**Layer spacing, energy above the bulk, band gap and mean nearest-neighbour distance of sheets that contain antimony**

The table lists the layer spacing, energy above the bulk, band gap and mean nearest-neighbour distance of 18 sheets that contain antimony. All values were calculated with rev-vdW-DF2 in VASP.

| crystal | form | layer spacing (Å) | energy above the bulk (J/m²) | band gap (eV) | mean nearest-neighbour distance (Å) |
|---|---|---|---|---|---|
| GaGeSbTe4 | 2 layers | 13.28 | 0.401 | 0.00 | 2.914 |
| SiPbSbAs | 2 layers | 9.15 | 0.213 | 0.00 | 2.533 |
| CoSb2Te4 | 2 layers | 13.44 | 0.397 | 0.00 | 2.841 |
| LiSbO2 | 2 layers | 4.33 | 0.217 | 1.30 | 1.993 |
| BiSb3Te5Se | 2 layers | 10.15 | 0.363 | 0.36 | 2.977 |
| BiSb5Te7Se2 | 2 layers | 10.16 | 0.332 | 0.32 | 2.988 |
| NbSbSe4 | 2 layers | 6.16 | 0.280 | 0.00 | 2.601 |
| BiSbSe3 | 3 layers | 9.57 | 0.340 | 0.25 | 2.881 |
| GaSb3Te2Se4 | 2 layers | 9.61 | 0.354 | 0.00 | 2.793 |
| InSbTe2Se | 2 layers | 9.83 | 0.353 | 0.15 | 2.949 |
| BiSb5Te9 | 2 layers | 10.21 | 0.356 | 0.39 | 3.050 |
| CoSbS3 | 2 layers | 6.08 | 0.376 | 0.18 | 2.321 |
| InSbTe3 | 2 layers | 10.04 | 0.380 | 0.00 | 2.988 |
| CrSbS3 | 2 layers | 9.15 | 0.332 | 0.00 | 2.412 |
| BiSbTe2S | 2 layers | 9.93 | 0.419 | 0.38 | 2.904 |
| BiSb3Te3Se3 | 2 layers | 9.96 | 0.360 | 0.29 | 2.914 |
| BiSb3Te2Se4 | 2 layers | 9.79 | 0.342 | 0.48 | 2.873 |
| NiSb2Te4 | 2 layers | 13.41 | 0.440 | 0.00 | 2.858 |

The energy above the bulk is highest for NiSb2Te4, at 0.440 J/m². It is lowest for SiPbSbAs, at 0.213 J/m². In most cases, a higher energy above the bulk goes with a larger layer spacing. There may be exceptions. Compare CoSbS3 with BiSb5Te7Se2. The energy above the bulk is higher for CoSbS3 (0.376 J/m²) than for BiSb5Te7Se2 (0.332 J/m²). But the layer spacing of CoSbS3 (6.08 Å) is smaller than that of BiSb5Te7Se2 (10.16 Å). BiSbTe2S and BiSb5Te9 are also an exception. BiSbTe2S has the higher energy above the bulk (0.419 J/m² against 0.356 J/m²), but its layer spacing is smaller (9.93 Å against 10.21 Å).